### Calculated volume per atom, band gap, density and effective hole mass of crystals that contain indium

We calculated the volume per atom, band gap, density and effective hole mass for 14 crystals that contain indium and collected the results in the table below. The method was LDA, and the program was CP2K. Whether all of these crystals can be made was not something these calculations revealed. Some of them are found only on paper.

```
crystal	structure	volume per atom (Å³)	band gap (eV)	density (g/cm³)	hole mass (mₑ)
AlGa2In2P5	I-4m2	21.767	1.097	4.203	0.203
Sc6AlInN8	C2/m	10.766	0.431	5.047	0.345
Ga2InAs2P	I-4m2	23.024	0.324	5.230	0.063
Sc2AlInN4	R-3m	10.579	1.267	5.646	0.636
Al3InP4	P-4m2	21.124	1.422	3.141	0.302
ScAl6Ga3In2P12	P1	21.077	1.454	3.340	0.427
AlGaIn2AsP3	Amm2	22.847	0.679	4.490	0.161
Sc3Ga2InN6	C2	10.637	1.562	6.156	0.537
Sc2AlGa4InAs8	Pm	24.192	0.503	4.762	0.210
ScAlIn2N4	P3m1	13.623	1.049	5.448	0.589
YSc2InN4	R-3m	12.006	0.587	6.045	0.398
Ga2In4AsP5	Cm	23.483	0.605	4.882	0.116
InTlB2O6	R-3	10.812	1.661	6.708	1.414
ScInN2	P-4m2	14.520	1.324	5.369	1.064
```

Next we compared the volume per atom with the effective hole mass. Crystals with a larger volume per atom mostly had a smaller effective hole mass, though not in every case. The trend breaks for ScInN2 and Sc6AlInN8. Although the volume per atom of ScInN2 is larger (14.520 Å³, compared with 10.766 Å³ for Sc6AlInN8), the effective hole mass of ScInN2 is larger (1.064 mₑ, compared with 0.345 mₑ). A second case that broke the pattern involved Sc2AlGa4InAs8 and Ga2InAs2P. For Sc2AlGa4InAs8 we obtained a volume per atom of 24.192 Å³ and an effective hole mass of 0.210 mₑ, and for Ga2InAs2P a volume per atom of 23.024 Å³ and an effective hole mass of 0.063 mₑ. So Sc2AlGa4InAs8 had the larger volume per atom, but its effective hole mass was larger. The volume per atom alone did not fix the effective hole mass. For example, Sc6AlInN8 (10.766 Å³) and InTlB2O6 (10.812 Å³) were very close in volume per atom, but their effective hole mass values, 0.345 mₑ and 1.414 mₑ, were clearly apart.